## Films that contain nickel: work function and density of states near the Fermi level

This page collects calculated work function and density of states near the Fermi level for 15 films that contain nickel. The calculations used PBE as implemented in VASP.

```
crystal,crystal structure,film,work function (eV),DOS within 0.2 eV of the Fermi level (states/eV per atom)
NiPdSi(10-10),P-62m,21.2 Å,4.70,0.29
NiPtSi2(100),Pmn2_1,10.6 Å,4.87,0.37
Al5Ni2Cu3(110),P4/mmm,4.2 Å,4.64,0.38
Al2Ni3Si(110),–,"12 Å, Si at the surface",4.91,0.41
CoNi2Si6(100),Immm,5.7 Å,4.87,0.54
CoNiSiGe(100),P2_1,9.1 Å,4.53,0.54
NbNiSi(110),half-Heusler,6.0 Å,4.50,0.59
NiPtGe2(100),Pmn2_1,5.5 Å,4.52,0.59
SrNi2As2(101),I4/mmm,11.6 Å,4.39,0.66
TiNi4Si2Ge(001),–,"12 Å, Ti at the surface",3.83,0.68
Fe2NiN3(110),–,"9 Å, Ni at the surface",4.91,0.71
Ni4ReMo(100),C2/m,15.3 Å,5.09,0.92
CoNiCuMo(100),I-4m2,5.4 Å,4.63,1.35
CoNi2Pd(010),C2/m,7.8 Å,4.46,1.39
Ni2CuPt(110),–,"8 Å, Cu at the surface",4.64,1.49
```

We see no clear link between the work function and the density of states near the Fermi level among these crystals. Similar work functions do not imply similar densities of states near the Fermi level: NbNiSi(110) and CoNi2Pd(010) have work functions of 4.50 eV and 4.46 eV but densities of states near the Fermi level of 0.59 states/eV per atom and 1.39 states/eV per atom.